**Calculated mean nearest-neighbour distance, band gap and maximum zone-centre phonon frequency without LO shift of crystals that contain bismuth**

This table collects 7 crystals that contain bismuth together with their mean nearest-neighbour distance, band gap and maximum zone-centre phonon frequency without LO shift. The values come from calculations with PBE+D3, run in SIESTA.

\begin{tabular}{lrrrr}
\hline
crystal & structure & mean nearest-neighbour distance (Å) & band gap (eV) & max. phonon at Γ, no LO shift (cm⁻¹) \\
\hline
KMgBi & P4/nmm & 3.229 & 0.4 & 260.05 \\
AuBiH2F2 & R3m & 2.152 & 0.0 & 1034.57 \\
GaBiO3 & R-3c & 2.082 & 2.4 & 665.01 \\
LiBiO3 & R-3 & 2.117 & 0.8 & 523.09 \\
Bi2SeO2 & R-3m & 2.495 & 1.0 & 317.41 \\
Bi2IBrO2 & P4mm & 2.690 & 1.5 & 437.92 \\
BiSbTe2Se & R3m & 3.032 & 0.2 & 169.99 \\
\hline
\end{tabular}

There is a tendency here: a larger mean nearest-neighbour distance usually goes along with a lower maximum zone-centre phonon frequency without LO shift. The trend is not followed by KMgBi and BiSbTe2Se. The mean nearest-neighbour distance of KMgBi is larger (3.229 Å, against 3.032 Å for BiSbTe2Se), while the maximum zone-centre phonon frequency without LO shift of KMgBi, at 260.05 cm⁻¹, is higher than the 169.99 cm⁻¹ of BiSbTe2Se. The highest maximum zone-centre phonon frequency without LO shift belongs to AuBiH2F2 (1034.57 cm⁻¹), and the lowest to BiSbTe2Se (169.99 cm⁻¹). AuBiH2F2 and LiBiO3 are close in mean nearest-neighbour distance, 2.152 Å against 2.117 Å, yet they differ clearly in maximum zone-centre phonon frequency without LO shift, 1034.57 cm⁻¹ against 523.09 cm⁻¹.

These results don't tell us which crystals can be made in practice. Some of the crystals here exist only on paper.